# Crystals that contain antimony, calculated volume per atom and density

For 10 crystals that contain antimony, the table lists volume per atom and density as calculated at the PBE level in Quantum ESPRESSO. The mean atomic mass column comes from the formula alone, not from the calculations.

```
crystal,volume per atom (Å³),density (g/cm³),mean atomic mass (u)
BiSb (P2_1/m),34.580,7.94,165.4
BaCaBi2Sb2 (Cm),35.472,6.54,139.8
BaPtSb3 (I4mm),28.556,8.11,139.5
ScGaSb2Te5Se (Pm),34.303,5.20,107.5
AlIn3Sb4 (P-43m),34.822,5.12,107.3
ScGeSbTe4 (I-4m2),31.168,5.71,107.1
Y2SbTe2S (P-3m1),27.780,5.85,97.8
AlIn3Sb3N (R3m),28.273,5.51,93.8
BaMg2Sb2 (P-3m1),32.965,4.33,85.9
Zn3Sb2O8 (C2/c),15.919,4.55,43.7
```

The density is highest for BaPtSb3 and lowest for BaMg2Sb2. I see a general tendency for mean atomic mass and density to increase together. The tendency does not hold for ScGaSb2Te5Se and Y2SbTe2S. Although ScGaSb2Te5Se has the higher mean atomic mass, 107.5 u compared with 97.8 u, its density of 5.20 g/cm³ is lower than the 5.85 g/cm³ of Y2SbTe2S. ScGaSb2Te5Se is less dense than Y2SbTe2S even though its atoms are heavier. The reason is that they take up more room, with a volume per atom of 34.303 Å³ against 27.780 Å³, and density is the mean atomic mass divided by the volume per atom. AlIn3Sb4 and AlIn3Sb3N likewise go against the tendency. Although AlIn3Sb4 has the higher mean atomic mass of the two, at 107.3 u versus 93.8 u for AlIn3Sb3N, its density of 5.12 g/cm³ is lower than that of AlIn3Sb3N, which is 5.51 g/cm³. Despite its heavier atoms, AlIn3Sb4 is less dense than AlIn3Sb3N, because its atoms take up more room (34.822 Å³ against 28.273 Å³ per atom). With density equal to mean atomic mass over volume per atom, the volume difference decides the comparison. With mean atomic mass values of 139.8 u and 139.5 u, BaCaBi2Sb2 and BaPtSb3 are almost equal in this respect, yet their density differs clearly: 6.54 g/cm³ against 8.11 g/cm³.